The table lists Fermi velocity, band gap, volume per atom and formation energy for 11 crystals that contain aluminium, calculated with SCAN in GPAW.

```
crystal	structure	mean Fermi velocity (×10⁵ m/s)	band gap (eV)	volume per atom (Å³)	formation energy (eV/atom)
AlIr	CsCl type	4.7	0.0	13.1	-1.194
AlRh	CsCl type	5.4	0.0	13.1	-1.302
Al2NiCu	P3m1	5.8	0.0	13.1	-0.121
AlRu	CsCl type	5.9	0.0	13.1	-0.837
Al2Co	antifluorite	6.0	0.0	14.6	-0.263
ZrAlCu2	Heusler	7.8	0.0	14.8	-0.463
Al2Ru	antifluorite	8.1	0.0	16.2	-0.468
Al2Ir	antifluorite	8.9	0.0	16.4	-0.913
Al2Pt	antifluorite	10.5	0.0	16.8	-1.169
MgAl	R-3m	11.9	0.0	19.3	0.023
Al3Cu	Cu3Au type	12.2	0.0	14.7	-0.071
```

ZrAlCu2 (14.8 Å³) and Al3Cu (14.7 Å³) are close in volume per atom, yet their Fermi velocity is 7.8 ×10⁵ m/s and 12.2 ×10⁵ m/s. In most pairs of crystals, the one with the larger volume per atom also has the higher Fermi velocity. An exception: Al2Ir has a larger volume per atom than Al3Cu (16.4 Å³, 14.7 Å³), while its Fermi velocity of 8.9 ×10⁵ m/s is lower than the 12.2 ×10⁵ m/s of Al3Cu.